We calculated the volume per atom, bulk modulus and density of 6 crystals of three elements with r2SCAN, using VASP, and collected the results in the table.

| crystal | volume per atom (Å³) | bulk modulus (GPa) | density (g/cm³) |
|---|---|---|---|
| CdHg3Te4 (P-43m) | 35.5 | 39.8 | 7.16 |
| NbSiP (P4/nmm) | 15.2 | 174.7 | 5.55 |
| Ga2SbAs (P3m1) | 25.8 | 59.5 | 5.41 |
| Sc3InC (Pm-3m) | 18.8 | 103.5 | 4.61 |
| GaAlAs2 (P-4m2) | 22.8 | 74.6 | 4.48 |
| Mg3GaAs (Pm-3m) | 24.4 | 43.2 | 2.96 |

Sorting by volume per atom does not sort the crystals by density in any clear way, so the two seem unrelated in this table. Mean atomic mass divided by volume per atom gives the density. Taking u and Å³ as units, the ratio times 1.6605 is the density in g/cm³. Averaged over the 3 crystals that contain gallium, the density is 4.28 g/cm³. The remaining crystals average 5.77 g/cm³.